### Calculated mean nearest-neighbour distance and minimum direct gap across films with (10-11) faces

For 9 films with (10-11) faces, the table reports mean nearest-neighbour distance and minimum direct gap. All entries come from PBEsol calculations run in Quantum ESPRESSO.

```
crystal          crystal structure                    film  mean nearest-neighbour distance (Å)  minimum direct gap (eV)
SrCd2Sb2(10-11)                  –  7 Å, Sr at the surface                               2.9316                    0.790
BaCd2Sb2(10-11)                  –  7 Å, Ba at the surface                               2.9199                    0.852
Li2SnN2(10-11)               P-3m1                   7.5 Å                               1.9411                    0.876
GaInO3(10-11)                  R-3                   8.6 Å                               1.9219                    1.265
SrSb2O6(10-11)               P-31m                  10.5 Å                               2.0340                    2.236
CdTiO3(10-11)                  R-3                   8.7 Å                               1.9075                    2.723
TiZnO3(10-11)                  R-3                   8.4 Å                               1.8558                    2.775
La2SO2(10-11)                P-3m1                   6.2 Å                               2.4455                    3.210
TiO2(10-11)                 P3_221                   7.8 Å                               1.8056                    3.591
```

Mean nearest-neighbour distance and minimum direct gap tend to move in opposite directions here: where the mean nearest-neighbour distance is larger, the minimum direct gap is usually smaller. Consider La2SO2(10-11) and GaInO3(10-11). Although the mean nearest-neighbour distance of La2SO2(10-11) is larger (2.4455 Å against 1.9219 Å), its minimum direct gap is larger: 3.210 eV against 1.265 eV. Among all entries, TiO2(10-11) shows the largest minimum direct gap (3.591 eV) and SrCd2Sb2(10-11) the smallest (0.790 eV). Li2SnN2(10-11) and CdTiO3(10-11) have nearly the same mean nearest-neighbour distance (1.9411 Å and 1.9075 Å) but clearly different minimum direct gap: 0.876 eV against 2.723 eV. Crystals that contain oxygen, 6 in all, reach a mean minimum direct gap of 2.633 eV. The remaining ones come to 0.839 eV.